Films with (11-20) faces and their calculated mean nearest-neighbour distance and surface energy

Listed here are 17 films with (11-20) faces with their mean nearest-neighbour distance and surface energy, calculated at the MACE-MPA-0 level using MACE 0.3.16.

```
crystal	crystal structure	film	mean nearest-neighbour distance (Å)	surface energy (J/m²)
Bi(11-20)	R-3m	6.9 Å	3.03	0.373
AlGaIn2Sb4(11-20)	R3m	6.8 Å	2.73	0.406
NaBiS2(11-20)	R-3m	16.1 Å	2.72	0.418
CaZrCu2Sn2(11-20)	R3m	6.7 Å	2.70	1.058
Al3Sb2As(11-20)	P3m1	6.4 Å	2.55	0.494
Al2SbP(11-20)	P3m1	8.2 Å	2.42	0.444
AlInCu2Se4(11-20)	P-3m1	3.9 Å	2.38	0.042
CaCu2S2(11-20)	P-3m1	3.8 Å	2.37	0.450
Fe5Ni(11-20)	R-3m	7.8 Å	2.33	0.634
YScIn2N4(11-20)	R-3m	6.7 Å	2.18	1.478
InN(11-20)	wurtzite	3.6 Å	2.08	1.011
ScInCdO4(11-20)	R3m	5.2 Å	2.07	0.990
LiInO2(11-20)	R-3m	7.9 Å	2.07	1.349
HfMoN2(11-20)	P-6m2	3.6 Å	2.04	1.434
MgZnCdO3(11-20)	P3m1	8.4 Å	1.99	0.834
ScAlO3(11-20)	R3c	7.7 Å	1.89	1.408
BeO(11-20)	wurtzite	8.1 Å	1.60	1.501
```

The surface energy ranges from 0.042 J/m² for AlInCu2Se4(11-20) to 1.501 J/m² for BeO(11-20). The table shows a general trend of lower surface energies in crystals with larger mean nearest-neighbour distances. YScIn2N4(11-20) does not fit this tendency: its mean nearest-neighbour distance is larger than that of MgZnCdO3(11-20) (2.18 Å against 1.99 Å), yet its surface energy is higher (1.478 J/m² against 0.834 J/m²). The mean surface energy is 1.308 J/m² for the 3 crystals that contain nitrogen and 0.743 J/m² for the others.